# Calculated distance to the site's neighbours and change in volume per atom for point defects in crystals that contain antimony

Calculated values of the distance to the site's neighbours and change in volume per atom for 8 point defects in crystals that contain antimony are collected in the table. The calculations used PET-OMat-S in UPET.

<table>
<tr><th>crystal</th><th>crystal structure</th><th>defect</th><th>mean distance to neighbours (Å)</th><th>change in volume (%)</th></tr>
<tr><td>GaInSbAs</td><td>P3m1</td><td>Sn-doped, cell of 36 atoms</td><td>2.685</td><td>0.0</td></tr>
<tr><td>AlIn2Sb3</td><td>I-4m2</td><td>Cd-doped, cell of 30 atoms</td><td>2.855</td><td>1.0</td></tr>
<tr><td>SrZn2Sb2</td><td>P-3m1</td><td>Cu-doped, cell of 30 atoms</td><td>2.715</td><td>−0.8</td></tr>
<tr><td>GaSb</td><td>R3m</td><td>Si-doped, −1.5% biaxial strain in the (111) plane, cell of 32 atoms</td><td>2.634</td><td>0.1</td></tr>
<tr><td>Ga3SbAs2</td><td>Imm2</td><td>6.67% Fe</td><td>2.481</td><td>−0.8</td></tr>
<tr><td>InSb</td><td>wurtzite</td><td>Ge-doped, cell of 36 atoms</td><td>2.765</td><td>−0.4</td></tr>
<tr><td>Mg6CuSb</td><td>Amm2</td><td>4.17% Cd</td><td>3.119</td><td>−0.6</td></tr>
<tr><td>Na2Mg2SbAs</td><td>Pmma</td><td>Se-doped, cell of 24 atoms</td><td>3.167</td><td>−0.8</td></tr>
</table>

For the distance to the site's neighbours, the extremes are Se-doped Na2Mg2SbAs at 3.167 Å and Ga3SbAs2 with 6.67% Fe at 2.481 Å. Comparing the distance to the site's neighbours with the change in volume per atom does not reveal any clear pattern here. The 3 crystals that contain gallium have a mean distance to the site's neighbours of 2.600 Å. For the others, the mean is 2.924 Å.